**Calculated effective hole mass, band gap and effective electron mass of crystals that contain sulfur**

Calculations with CP2K 2026.2 at the LDA level furnish the effective hole mass, band gap and effective electron mass of the 6 crystals that contain sulfur collected in the following table. The crystal structures had previously been relaxed with PBEsol.

| crystal | hole mass (mₑ) | band gap (eV) | electron mass (mₑ) |
|---|---|---|---|
| MgHgS2 (P3m1) | 0.24 | 0.58 | 0.088 |
| Mg6Te3Se2S (Pm) | 0.63 | 1.69 | 0.174 |
| In2Ag2GeS6 (Cc) | 0.89 | 0.58 | 0.159 |
| K2MnS2 (Ibam) | 0.85 | 0.83 | 3.747 |
| CuSbS2 (R3m) | 0.25 | 0.63 | 0.681 |
| Zn8Cd2TeSeS8 (Pm) | 0.29 | 0.45 | 0.121 |

The band gap ranges from 0.45 eV for Zn8Cd2TeSeS8 to 1.69 eV for Mg6Te3Se2S. On the whole, crystals with a larger effective electron mass also have a larger band gap, though the tendency is not without exceptions. Compare K2MnS2 with Mg6Te3Se2S. With 3.747 mₑ against 0.174 mₑ, K2MnS2 has a larger effective electron mass, yet its band gap of 0.83 eV is smaller than the 1.69 eV of Mg6Te3Se2S. Band gaps calculated with LDA are usually smaller than measured ones.